Calculated defect formation energy and outward shift of the neighbours of 12 scandium vacancies in crystals that contain oxygen (r2SCAN, the unnamed code).

```
crystal    crystal structure                                      defect  defect formation energy (eV)  mean outward shift of neighbours (Å)
Ba2ScPbO6              Fm-3m                Sc vacancy, cell of 39 atoms                        15.033                                 0.096
Sc3GaO6                  R-3  Sc vacancy (site 1 of 2), cell of 39 atoms                        15.040                                 0.100
Sc6In2O                Fm-3m                Sc vacancy, cell of 35 atoms                         1.131                                 0.109
ScTaO4                  P2/c                Sc vacancy, cell of 23 atoms                        15.499                                 0.114
Sc2SeO2               I4/mmm                Sc vacancy, cell of 44 atoms                         9.503                                 0.131
ScAlCu2O4              P-3m1                Sc vacancy, cell of 31 atoms                        11.037                                 0.131
Sc2AlGaO6                 R3  Sc vacancy (site 1 of 2), cell of 39 atoms                        13.399                                 0.140
ScHfTaO6              P4_2nm                Sc vacancy, cell of 35 atoms                        15.135                                 0.155
Sc2O3                   C2/m  Sc vacancy (site 3 of 3), cell of 44 atoms                        13.806                                 0.157
SrSc2O4                 Cmcm                Sc vacancy, cell of 41 atoms                        13.451                                 0.158
Sc2GaInO6                 R3  Sc vacancy (site 1 of 2), cell of 39 atoms                        14.075                                 0.197
Y2Sc4O9                   R3  Sc vacancy (5-fold site), cell of 59 atoms                        12.078                                 0.351
```

Of all entries, the Sc vacancy in ScTaO4 has the highest defect formation energy and the Sc vacancy in Sc6In2O the lowest defect formation energy, at 15.499 eV and 1.131 eV. These entries show no clear dependence of the defect formation energy on the outward shift of the neighbours. Each defect is neutral, and its energy assumes exchange of atoms with the pure elements.